Density of states near the Fermi level, change in volume per atom and distance to the site's neighbours of 11 point defects in crystals that contain cobalt, from r2SCAN calculations in the unnamed plane-wave code.

```
crystal   crystal structure                      defect  DOS within 0.4 eV of the Fermi level (states/eV per atom)  change in volume (%)  mean distance to neighbours (Å)
ThCoSi3                I4mm  Ga-doped, cell of 25 atoms                                                       0.35                 0.752                            2.368
FeCo              CsCl type                    12.5% Sc                                                       0.41                 3.971                            2.563
CoSn2                I4/mcm                    6.25% Sb                                                       0.49                 0.153                            3.140
CoSi              CsCl type                    6.25% Zn                                                       0.54                 1.556                            2.477
TiCo              CsCl type  Rh-doped, cell of 32 atoms                                                       0.66                 0.796                            2.635
CoNiB                  Ima2                    12.5% Mn                                                       0.67                 1.167                            2.476
FeCo3                P4/mmm  Ni-doped, cell of 32 atoms                                                       0.73                −0.027                            2.457
CoPt                 P4/mmm  Al-doped, cell of 32 atoms                                                       0.75                 0.730                            2.689
Co                      fcc                     3.7% Hf                                                       0.75                 3.082                            2.584
Ti2TaCo3                 Cm                      25% Nb                                                       0.89                 0.052                            2.721
Co3Si              P6_3/mmc  As-doped, cell of 24 atoms                                                       1.07                 1.027                            2.458
```

Of all entries, CoSn2 with 6.25% Sb has the largest distance to the site's neighbours and Ga-doped ThCoSi3 the smallest distance to the site's neighbours, with 3.140 Å and 2.368 Å. No clear link between distance to the site's neighbours and change in volume per atom appears here. The 3 crystals that contain silicon have a mean distance to the site's neighbours of 2.434 Å, the others 2.658 Å.